Each row of the table is one of 6 films with (11-20) faces, and the columns give the band gap, ionisation energy and electron affinity. These numbers were not measured but calculated, with PBEsol+D3 in SIESTA 5.4.2. The crystal structures used here were relaxed beforehand with a different method, r2SCAN.

```
crystal,crystal structure,film,band gap (eV),ionisation energy (eV),electron affinity (eV)
KBrO3(11-20),R3m,11.8 Å,4.0,6.424,2.412
Mg2Cd3Te5(11-20),R3m,4.6 Å,2.6,5.674,3.123
Zn3Hg2SeS4(11-20),R3m,7.9 Å,1.7,5.897,4.226
MgCdAsCl(11-20),P3m1,4.4 Å,1.4,5.353,3.974
GaInAs2(11-20),R3m,12.5 Å,0.8,4.837,4.016
In2AsP(11-20),R3m,6.3 Å,0.6,5.062,4.478
```

Comparing any two crystals in the table, the one with the larger band gap will usually have the higher ionisation energy too. This is a general pattern rather than a rule without exceptions. We can see an exception when we compare Mg2Cd3Te5(11-20) with Zn3Hg2SeS4(11-20). Mg2Cd3Te5(11-20) has the larger band gap (2.6 eV against 1.7 eV), and yet its ionisation energy of 5.674 eV is lower than the 5.897 eV of Zn3Hg2SeS4(11-20). Taking the mean band gap over the 3 crystals that contain arsenic gives 0.9 eV. For the remaining crystals, the mean is 2.8 eV. The crystal with the largest band gap is KBrO3(11-20) (4.0 eV), and the one with the smallest band gap is In2AsP(11-20) (0.6 eV).